The values of minimum direct gaps in this table are calculated, not measured. They come from HSEsol runs in the unnamed code for 13 crystals of two elements. Before these calculations, each structure had been relaxed with PBE. Unlike the other columns, the mean atomic mass follows directly from the formula.

| crystal | mean atomic mass (u) | minimum direct gap (eV) |
|---|---|---|
| SiGe3 (P2/m) | 61.5 | 0.43 |
| WO3 (ReO3 type) | 58.0 | 2.66 |
| NbN (I4_1md) | 53.5 | 1.27 |
| SiGe (zinc blende) | 50.4 | 2.07 |
| SnO2 (rutile) | 50.2 | 2.27 |
| GaN (rock salt) | 41.9 | 3.57 |
| GeO2 (C222_1) | 34.9 | 5.11 |
| TiO2 (C2/m) | 26.6 | 4.46 |
| AlN (wurtzite) | 20.5 | 5.32 |
| Al2O3 (C2/m) | 20.4 | 6.46 |
| SiC (P6_3mc) | 20.0 | 4.32 |
| SiO2 (C222_1) | 20.0 | 7.30 |
| BN (zinc blende) | 12.4 | 10.50 |

Of all entries, BN shows the largest minimum direct gap (10.50 eV). The smallest minimum direct gap belongs to SiGe3 (0.43 eV). The mean atomic mass tends to fall as the minimum direct gap rises. Some crystals do not follow this. AlN has a larger minimum direct gap than SiC, at 5.32 eV against 4.32 eV. Yet its mean atomic mass is higher, at 20.5 u against 20.0 u.